# Maximum atomic spin moment, density of states near the Fermi level and change in volume per atom of point defects in crystals that contain cobalt

For 7 point defects in crystals that contain cobalt, the maximum atomic spin moment, density of states near the Fermi level and change in volume per atom given here were calculated with PBEsol, using VASP 6.6.1.

| crystal | crystal structure | defect | max. spin moment of an atom (μB) | DOS within 0.4 eV of the Fermi level (states/eV per atom) | change in volume (%) |
|---|---|---|---|---|---|
| Co2Pd | P-6m2 | 25% Au | 1.90 | 1.052 | 2.047 |
| LaCoCuSi2 | I-4m2 | Ni-doped, cell of 25 atoms | 0.59 | 0.669 | 0.101 |
| Co7Rh3 | P3m1 | 4.76% Fe | 2.51 | 1.209 | 0.341 |
| FeCoB2 | P2_1/m | 25% Mn | 1.50 | 0.686 | 0.603 |
| ZrCoH3 | Cmcm | 12.5% Ni | 0.20 | 0.436 | 0.156 |
| CsCoCl3 | P6_3/mmc | 25% Cu | 2.46 | 0.707 | 0.332 |
| Al2CoIr | P4/mmm | 12.5% Ga | 0.28 | 0.321 | 0.282 |

Of all entries, the change in volume per atom is largest for Co2Pd with 25% Au and smallest for Ni-doped LaCoCuSi2, the values being 2.047 % and 0.101 % respectively. In general, a higher density of states near the Fermi level goes together with a larger change in volume per atom in this set, although the relation is not strict. The tendency does not hold for Ni-doped LaCoCuSi2 and Al2CoIr with 12.5% Ga. With a density of states near the Fermi level of 0.669 states/eV per atom, Ni-doped LaCoCuSi2 exceeds Al2CoIr with 12.5% Ga (0.321 states/eV per atom) in this respect, but its change in volume per atom of 0.101 % is smaller than that of Al2CoIr with 12.5% Ga, which is 0.282 %.